Calculated elastic constant C13, shear modulus, volume per atom and elastic constant C12 for crystals of space group P4/mmm

For 7 crystals of space group P4/mmm, elastic constant C13, shear modulus, volume per atom and elastic constant C12 were computed with PBEsol, using GPAW 26.7.0, and are collected below.

```
crystal,C13 (GPa),shear modulus (GPa),volume per atom (Å³),C12 (GPa)
TiAl5Co,67,79.5,15.0,51
CdPbSe2,26,27.1,25.3,59
Ge4Se3S,6,50.8,20.8,65
TiGa,99,75.0,15.2,74
CuPbO2,76,49.2,13.5,134
Cr2FeRuN,168,181.3,10.5,163
HfTiCN,107,201.2,10.8,191
```

At the top of the range sits CdPbSe2, with a volume per atom of 25.3 Å³. Cr2FeRuN is at the bottom with 10.5 Å³. Sorting by volume per atom roughly reverses the order by elastic constant C13, with a larger volume per atom usually meaning a lower elastic constant C13. Compared with Ge4Se3S, CdPbSe2 has a larger volume per atom, 25.3 Å³ against 20.8 Å³, and nevertheless a higher elastic constant C13, 26 GPa against 6 GPa.